The table below covers 10 crystals of space group Cmc2_1. The Young's modulus, minimum optical phonon frequency and bulk modulus in it were calculated with PET-OMat-S, using UPET.

| crystal | Young's modulus (GPa) | min. optical phonon at Γ (cm⁻¹) | bulk modulus (GPa) |
|---|---|---|---|
| Ag2GeTe3 | 32 | 18 | 39.00 |
| Ag2SnTe3 | 29 | 19 | 36.12 |
| Ba2PbP2 | 36 | 38 | 30.78 |
| Cu2GeSe2S | 70 | 48 | 63.08 |
| Li2La2Si2Sn | 90 | 55 | 55.26 |
| Pd4Si3Ge | 128 | 69 | 135.19 |
| Zr2TaCo2Si3 | 254 | 74 | 171.94 |
| CrMo2N3 | 442 | 111 | 290.69 |
| ZrTi3Si4 | 222 | 138 | 142.15 |
| MoCS | 333 | 203 | 217.37 |

If you sort by bulk modulus, you'll see that the Young's modulus mostly goes up along with it, so a higher bulk modulus tends to come with a higher Young's modulus. Not every crystal fits, though. Ag2GeTe3 has a bulk modulus of 39.00 GPa against 30.78 GPa for Ba2PbP2, but its Young's modulus, at 32 GPa, is lower than the 36 GPa of Ba2PbP2.